For 18 point defects in crystals that contain oxygen, the table gives defect formation energy and maximum gap near the Fermi level as calculated with PBE in Quantum ESPRESSO.

```
crystal   crystal structure                                                                               defect  defect formation energy (eV)  max. gap near the Fermi level (eV)
SrTiO3                 P4mm                                            O vacancy (4-fold site), cell of 39 atoms                          5.07                                2.12
SiGeO4              P-42_1m                                  O vacancy (next to 2 Ge and 1 Si), cell of 23 atoms                          4.42                                2.82
Ga2O3                  R-3c                                                     O interstitial, cell of 41 atoms                          5.97                                1.81
MgZnO2               Pmc2_1                                            O vacancy (site 1 of 2), cell of 31 atoms                          4.64                                2.17
HfGeO4                 Cmmm                                                    Li interstitial, cell of 25 atoms                         -0.54                                1.73
SnO2               P4_2/mnm                                                    Li interstitial, cell of 25 atoms                         -1.15                                0.70
YNbO4                  P2_1                                                    Cu interstitial, cell of 25 atoms                          3.36                                1.66
VBi2AsO8                I-4                                                     H interstitial, cell of 25 atoms                          0.59                                1.85
ScNbO4               Cmc2_1                                                     O interstitial, cell of 25 atoms                          0.46                                2.68
LaAlO3               I4/mcm                                                  Al-on-La antisite, cell of 40 atoms                          5.42                                3.92
CaSc2CO2             I4/mmm                                                         Ca vacancy, cell of 29 atoms                          2.85                                0.87
Cu2O                   Cmme  Cu vacancy (site 1 of 2), +2.4% biaxial strain in the (110) plane, cell of 23 atoms                         -0.13                                0.47
LiHO                      –                                                  Li vacancy, sheet, cell of 23 atoms                          4.86                                3.49
SiO2                   C2/c                                                    Li interstitial, cell of 25 atoms                          2.36                                5.12
Ba2HfO4              I4/mmm                                                    Cu interstitial, cell of 36 atoms                          4.31                                1.46
BaZrO3                 Cmmm   O vacancy (site 2 of 2), +1.2% biaxial strain in the (110) plane, cell of 29 atoms                          6.45                                2.52
ZrHfO4               P2_1/m                                                  Zr-on-Hf antisite, cell of 24 atoms                          0.17                                4.22
Ta3NbO10               Amm2                                            O vacancy (site 1 of 6), cell of 27 atoms                          6.12                                1.63
```

The Li interstitial in SiO2 shows the largest maximum gap near the Fermi level here (5.12 eV), the Cu vacancy in Cu2O the smallest (0.47 eV). Here, knowing the maximum gap near the Fermi level of a crystal says little about its defect formation energy. Defect energies are given for neutral defects, with atoms exchanged with the pure elements.